**Computed values: mean nearest-neighbour distance, minimum direct gap and density of crystals that contain selenium**

The table lists 11 crystals that contain selenium with their mean nearest-neighbour distance, minimum direct gap and density. All values were calculated with HSE06+D3 in VASP.

```
crystal,structure,mean nearest-neighbour distance (Å),minimum direct gap (eV),density (g/cm³)
H4SeCN2,P2_12_12,1.1582,4.4,2.13
MgPSe3,R-3,2.2941,3.1,4.01
AsSe2,C2,2.3659,2.2,4.68
Mo2SeS3,Pm,2.4007,2.1,5.56
AlIn2Se3,P1,2.4920,1.8,4.81
Ga2TeSe,P3m1,2.5063,1.3,5.14
Al2TeSe,P3m1,2.5423,2.3,3.81
In2TeSe,P3m1,2.7391,0.9,5.44
Sb2Se3,P-3m1,2.8120,0.6,5.76
Sb2TeSe2,R-3m,2.8563,0.9,6.13
Bi4As2Se3,P-3m1,2.8766,0.7,8.10
```

Crystals with a larger mean nearest-neighbour distance tend to have a smaller minimum direct gap. The rule is not strict. Compare Al2TeSe and Mo2SeS3. Al2TeSe has the larger mean nearest-neighbour distance, 2.5423 Å against 2.4007 Å. But its minimum direct gap, 2.3 eV, is larger than the 2.1 eV of Mo2SeS3. Of all the crystals here, Bi4As2Se3 has the largest mean nearest-neighbour distance: 2.8766 Å. At the other end sits H4SeCN2, with 1.1582 Å.